### Calculated maximum atomic spin moment, Fermi velocity and formation energy of crystals of four elements

For 11 crystals of four elements, the maximum atomic spin moment, Fermi velocity and formation energy were calculated with PBE in VASP and are given below.

\begin{tabular}{lrrr}
\hline
crystal & max. spin moment of an atom (μB) & mean Fermi velocity (×10⁵ m/s) & formation energy (eV/atom) \\
\hline
ScTaMnCo (P4mm) & 0.4 & 2.88 & -0.225 \\
TiAlCoAg (P4mm) & 0.5 & 2.87 & -0.284 \\
FeCoNiRe (Pmmm) & 0.5 & 2.31 & 0.102 \\
AlCoNiCu (F-43m) & 0.9 & 2.30 & -0.180 \\
ZnNiIN (R3m) & 1.1 & 2.76 & 0.436 \\
InCoAgPd (P3m1) & 1.5 & 3.05 & 0.167 \\
VCrCN (R3m) & 2.0 & 2.40 & -0.451 \\
ZnFeNiSn (P4mm) & 2.4 & 2.93 & 0.077 \\
AlFeNiAg (F-43m) & 2.9 & 3.63 & -0.006 \\
MnNiPI (P3m1) & 3.4 & 2.99 & -0.098 \\
MnNiPdGe (F-43m) & 3.7 & 4.80 & -0.230 \\
\hline
\end{tabular}

Where the Fermi velocity is higher, the maximum atomic spin moment is usually larger too. ScTaMnCo and AlCoNiCu do not follow this: ScTaMnCo has the higher Fermi velocity (2.88 ×10⁵ m/s against 2.30 ×10⁵ m/s), but its maximum atomic spin moment is smaller (0.4 μB against 0.9 μB).